# Electronic permittivity, density and static permittivity for a set of crystals that contain sulfur

For 8 crystals that contain sulfur, electronic permittivity, density and static permittivity were calculated with r2SCAN using the unnamed code. The results are given below.

| crystal | electronic relative permittivity | density (g/cm³) | static relative permittivity |
|---|---|---|---|
| KYS2 (R-3m) | 4.42 | 3.081 | 10.87 |
| Na3SbSeS3 (R3m) | 4.54 | 3.159 | 13.39 |
| LiTaCu2S4 (P-42m) | 4.58 | 4.031 | 5.23 |
| Na3Y3Se2S4 (P-1) | 4.95 | 3.640 | 12.62 |
| Zn2AlAgS4 (I-42m) | 5.41 | 4.012 | 8.27 |
| Zn7CdS8 (P3m1) | 5.46 | 4.239 | 8.66 |
| Al4SeC2S (I-4) | 6.32 | 3.186 | 10.33 |
| GaAg2BSe3S (P1) | 7.63 | 5.583 | 10.48 |

Crystals with a higher electronic permittivity tend to have a higher density as well. The tendency does not hold for Al4SeC2S compared with LiTaCu2S4. With electronic permittivity values of 6.32 and 4.58, their densities are 3.186 g/cm³ and 4.031 g/cm³, so the density of Al4SeC2S is lower. The density ranges from 3.081 g/cm³ for KYS2 to 5.583 g/cm³ for GaAg2BSe3S.